## Crystals that contain aluminium: elastic constant C13, Debye temperature and volume per atom

Set: 11 crystals that contain aluminium. Quantities: elastic constant C13, Debye temperature and volume per atom. Source: MACE-MPA-0 calculations in MACE.

| crystal | C13 (GPa) | elastic Debye temperature (K) | volume per atom (Å³) |
|---|---|---|---|
| AlGa2PN2 (P3m1) | 65.7 | 489.38 | 13.90 |
| AlInBi2 (P-4m2) | 29.7 | 134.88 | 36.19 |
| AlGa2As3 (P3m1) | 38.7 | 315.48 | 23.54 |
| AlCuO2 (P6_3/mmc) | 85.5 | 592.16 | 10.32 |
| Al2Pt9Ge (P4/mmm) | 188.3 | 279.29 | 15.21 |
| TiNbAlC (P-6m2) | 77.7 | 570.43 | 14.36 |
| Al2TeS (P4/mmm) | 14.0 | 302.02 | 21.81 |
| MgZrAl2O6 (P4/mmm) | 110.6 | 804.64 | 9.74 |
| Al8As4P3N (R3m) | 57.8 | 400.55 | 20.33 |
| MgAlGa3CdSe8 (R3m) | 36.1 | 231.23 | 23.52 |
| TiAlN2 (P3m1) | 141.6 | 640.36 | 11.27 |

A larger volume per atom usually goes with a lower elastic constant C13 in this table. Compare Al2Pt9Ge and AlCuO2. Al2Pt9Ge has the larger volume per atom, 15.21 Å³ against 10.32 Å³. Its elastic constant C13, 188.3 GPa, is still higher than the 85.5 GPa of AlCuO2. Likewise, AlGa2As3 does not follow the tendency when set against Al2TeS. Its volume per atom is 23.54 Å³, while Al2TeS has 21.81 Å³. So AlGa2As3 has the larger volume per atom. Its elastic constant C13 of 38.7 GPa is still higher than the 14.0 GPa of Al2TeS. The elastic constant C13 is highest for Al2Pt9Ge and lowest for Al2TeS. The two values are 188.3 GPa and 14.0 GPa.